We calculated the densities of states near the Fermi level of 14 crystals of four elements with r2SCAN, using VASP 6.6.1, and collect the results in the table below. Prior to these calculations, the crystal structures were relaxed with LDA. The mean atomic mass is determined by the composition and is therefore not an outcome of the calculations.

| crystal | mean atomic mass (u) | DOS within 0.2 eV of the Fermi level (states/eV per atom) |
|---|---|---|
| MgMn2BiSb (P3m1) | 93.0 | 0.778 |
| HfRu2MoN2 (P4mm) | 84.1 | 0.727 |
| HfMoPC (P3m1) | 79.4 | 0.420 |
| SrCuPbO3 (Imm2) | 67.7 | 0.117 |
| Ba2TaRuO6 (P4/mmm) | 65.3 | 0.185 |
| TiRu2MoN2 (P4mm) | 62.3 | 0.731 |
| Sr2NbPbO6 (P4/mmm) | 57.1 | 0.053 |
| ZnCdPF (P-6m2) | 56.9 | 0.046 |
| Fe2Ni4SiGe (P4/mmm) | 55.9 | 0.594 |
| La2MnRuO6 (Fm-3m) | 53.0 | 0.302 |
| VCo2MoP4 (P-6m2) | 48.6 | 0.406 |
| La2TiMnO6 (Fm-3m) | 47.7 | 0.278 |
| TiPdRuSi6 (P3m1) | 47.1 | 0.433 |
| Li2NbOsO6 (R3) | 39.3 | 0.587 |

The mean atomic mass and the density of states near the Fermi level vary largely independently of one another in the present data. The mean density of states near the Fermi level is 0.254 states/eV per atom among the 6 crystals that contain oxygen and 0.517 states/eV per atom among the remaining ones.